Here are 7 films with (10-10) faces together with their mean nearest-neighbour distance, work function, density of states near the Fermi level and maximum atomic spin moment. These values are calculated, not measured: the method is PBEsol, and the program is GPAW.

| crystal | crystal structure | film | mean nearest-neighbour distance (Å) | work function (eV) | DOS within 0.2 eV of the Fermi level (states/eV per atom) | max. spin moment of an atom (μB) |
|---|---|---|---|---|---|---|
| Mn3BiSb2(10-10) | – | 10 Å, Bi at the surface | 2.6867 | 4.3 | 0.68 | 3.13 |
| Ga2Fe5Ge3(10-10) | – | 7 Å, Ga at the surface | 2.3742 | 4.5 | 0.76 | 2.06 |
| MnNiTe2(10-10) | P-3m1 | 10.4 Å | 2.6012 | 4.6 | 0.57 | 3.50 |
| CrPtTe4(10-10) | P-3m1 | 6.9 Å | 2.6185 | 5.0 | 0.55 | 2.69 |
| CoPd(10-10) | NiAs type | 9.2 Å | 2.5057 | 5.0 | 1.18 | 1.96 |
| CrPtSb2(10-10) | P-3m1 | 3.6 Å | 2.6570 | 4.8 | 0.64 | 3.34 |
| V3P2Se(10-10) | – | 8 Å, Se at the surface | 2.3386 | 4.3 | 1.01 | 0.21 |

There is a clear tendency here: where the maximum atomic spin moment is larger, the mean nearest-neighbour distance is usually larger too. Compare MnNiTe2(10-10) and Mn3BiSb2(10-10). MnNiTe2(10-10) has the larger maximum atomic spin moment, 3.50 μB against 3.13 μB. But its mean nearest-neighbour distance, 2.6012 Å, is smaller than the 2.6867 Å of Mn3BiSb2(10-10). Reading down the mean nearest-neighbour distance column, Mn3BiSb2(10-10) has the largest value at 2.6867 Å, and V3P2Se(10-10) has the smallest at 2.3386 Å.